Computed Debye temperature and elastic constant C12 of crystals of space group P-6m2

Calculated Debye temperature and elastic constant C12 of 9 crystals of space group P-6m2 are collected in the table. All values were obtained with MACE-MPA-0 in MACE 0.3.16.

```
crystal	elastic Debye temperature (K)	C12 (GPa)
CoAg3	242.97	96.09
Cu3Pd3Sn2	264.30	86.08
RuMo3N4	600.12	241.43
NbNi6Mo	451.48	159.80
AlGaIn2O6	525.80	135.37
HfMoN2	496.19	180.45
Mn6AuIr	333.06	14.90
Y2GaInS6	238.61	64.98
In2Ni3Sn	309.68	71.81
```

RuMo3N4 has the highest elastic constant C12 in the table, and Mn6AuIr has the lowest elastic constant C12. Crystals with a higher elastic constant C12 tend to have a higher Debye temperature as well.

CoAg3 departs from this trend. Its elastic constant C12 is higher than that of Mn6AuIr (96.09 GPa against 14.90 GPa), yet its Debye temperature is lower (242.97 K against 333.06 K). Separating the 3 crystals that contain molybdenum from the rest gives a mean elastic constant C12 of 193.89 GPa for this group and 78.20 GPa for the remainder.